For 15 crystals that contain vanadium, the volume per atom and density given in the table were obtained from PBEsol calculations performed with GPAW. The column of mean atomic masses is derived from the formulas and is not a result of the calculations.

| crystal | mean atomic mass (u) | volume per atom (Å³) | density (g/cm³) |
|---|---|---|---|
| Ta3Nb4VC4 (P3m1) | 84 | 13.36 | 10.5 |
| VWC2 (P3m1) | 65 | 11.84 | 9.1 |
| VW2MoSi8 (Cmmm) | 62 | 13.21 | 7.7 |
| TaNbV2Si4 (Pmmm) | 61 | 14.14 | 7.2 |
| HfVS4 (P-4m2) | 60 | 18.00 | 5.5 |
| Hf3VO8 (P-4m2) | 60 | 10.49 | 9.4 |
| TaNbV2N4 (Pmm2) | 54 | 9.61 | 9.3 |
| NbV2C (Cmcm) | 52 | 11.63 | 7.4 |
| ZrNbV2Si4 (Pmm2) | 50 | 14.88 | 5.6 |
| V2GeO (Cmmm) | 48 | 12.25 | 6.5 |
| TiVSi2 (Pmm2) | 39 | 13.73 | 4.7 |
| VInO4 (I4_1/a) | 38 | 10.88 | 5.8 |
| Ti3VSi8 (Amm2) | 35 | 13.68 | 4.2 |
| TiV2N3 (I4/mmm) | 32 | 8.82 | 6.0 |
| VB2 (P6_3/mmc) | 24 | 8.23 | 4.9 |

Among the crystals in the table, Ta3Nb4VC4 has the highest density (10.5 g/cm³), whereas Ti3VSi8 has the lowest (4.2 g/cm³). The density and the mean atomic mass tend to increase together, so that crystals whose density is higher mostly show a higher mean atomic mass.

Not all pairs follow the trend. For V2GeO, the density is higher than for HfVS4 (6.5 g/cm³ against 5.5 g/cm³), while the mean atomic mass of V2GeO (48 u) is lower than that of HfVS4 (60 u). Despite heavier atoms, HfVS4 is less dense than V2GeO. The reason is its larger volume per atom, 18.00 Å³ compared with 12.25 Å³ for V2GeO. For the 3 crystals that contain tantalum, the mean density amounts to 9.0 g/cm³, whereas the other crystals have a mean of 6.4 g/cm³.